Calculated density and band gap of crystals that contain oxygen

For 8 crystals that contain oxygen, the table gives density and band gap as calculated with LDA in GPAW 26.7.0.

| crystal | structure | density (g/cm³) | band gap (eV) |
|---|---|---|---|
| HfTiPb2O6 | Fm-3m | 9.7 | 2.342 |
| GaWBiO6 | P312 | 8.3 | 1.418 |
| Ba2ScTaO6 | Fm-3m | 7.4 | 3.042 |
| CuO | P4_2/mmc | 6.4 | 0.000 |
| LaTaSiGeO8 | I-4m2 | 6.3 | 3.091 |
| SiGe2SnO8 | Cmm2 | 6.2 | 2.005 |
| Si2GeSnO8 | Immm | 5.7 | 2.732 |
| BaTiSO2 | P4/mmm | 5.4 | 0.406 |

HfTiPb2O6 shows the highest density here (9.7 g/cm³), BaTiSO2 the lowest (5.4 g/cm³). In this table the band gap and the density show no clear relation. The 3 crystals that contain germanium have a mean density of 6.1 g/cm³, the others one of 7.4 g/cm³.

Keep in mind that LDA usually gives band gaps smaller than those measured.